These 9 crystals that contain gallium are listed with their density, formation energy and mean nearest-neighbour distance, which we calculated with vdW-DF-C09 in SIESTA 5.4.2. The mean atomic mass is not a calculated result. It follows directly from the formula.

| crystal | structure | density (g/cm³) | mean atomic mass (u) | formation energy (eV/atom) | mean nearest-neighbour distance (Å) |
|---|---|---|---|---|---|
| GaSb | rock salt | 6.6 | 96 | 0.0256 | 2.887 |
| Ga2In2TeSe3 | Fmm2 | 5.8 | 92 | -0.4684 | 2.690 |
| GaIn4Sb5 | I-4 | 5.6 | 114 | -0.0626 | 2.758 |
| GaInSbAs | Cm | 5.5 | 95 | -0.1275 | 2.586 |
| GaIn3SbAs3 | Pm | 5.4 | 95 | -0.1422 | 2.602 |
| ScGaCu2O4 | P-3m1 | 5.4 | 38 | -2.0062 | 1.896 |
| GaIn2AsP2 | I-4m2 | 4.8 | 73 | -0.2074 | 2.503 |
| KGaO2 | R-3m | 4.8 | 35 | -1.9651 | 2.202 |
| AlGa2SbAs2 | P3m1 | 4.8 | 73 | -0.2347 | 2.509 |

On the whole, the crystals with a higher mean atomic mass are also the ones with a higher formation energy. Ga2In2TeSe3 breaks this: its mean atomic mass is higher than that of GaIn2AsP2, 92 u against 73 u, yet its formation energy is lower, -0.4684 eV/atom against -0.2074 eV/atom. The highest formation energy belongs to GaSb, at 0.0256 eV/atom, and the lowest formation energy to ScGaCu2O4, at -2.0062 eV/atom.